# Crystals of space group P-3m1: volume per atom and density

Below are volume per atom and density for 13 crystals of space group P-3m1, as obtained from calculations with PBE in VASP. The column for mean atomic mass is computed from the formula alone.

| crystal | volume per atom (Å³) | density (g/cm³) | mean atomic mass (u) |
|---|---|---|---|
| Si3Cl2 | 27.45 | 1.88 | 31 |
| BeC2 | 6.52 | 2.80 | 11 |
| Si2B3 | 9.45 | 3.11 | 18 |
| ScAl2N3 | 9.48 | 4.12 | 23 |
| Li2ZrO2 | 9.67 | 4.71 | 27 |
| Nd2Y2Cl | 31.22 | 5.34 | 100 |
| GaGe2Se | 21.13 | 5.78 | 73 |
| CaHfAs2 | 23.59 | 6.48 | 92 |
| In7O | 24.72 | 6.88 | 102 |
| Zn2Sn5N | 21.86 | 7.01 | 92 |
| Nb2Sb3 | 23.59 | 7.76 | 110 |
| Zr2PbO | 17.99 | 9.36 | 101 |
| Al2W3 | 16.83 | 11.95 | 121 |

- Of all entries, Al2W3 shows the highest density (11.95 g/cm³) and Si3Cl2 the lowest (1.88 g/cm³).
- The data show a tendency for density to increase with mean atomic mass: entries with a higher mean atomic mass mostly have a higher density.
- Si3Cl2 and Si2B3 do not follow this tendency. Si3Cl2 has the higher mean atomic mass (31 u against 18 u), but its density is lower (1.88 g/cm³ against 3.11 g/cm³).
- Comparing Si3Cl2 and Si2B3: Si3Cl2 has the heavier atoms but also the larger volume per atom (27.45 Å³ against 9.45 Å³). Since density is mean atomic mass divided by volume per atom, the volume difference decides, and Si3Cl2 is less dense.

Known tendency of PBE: slightly large volumes, hence slightly low densities.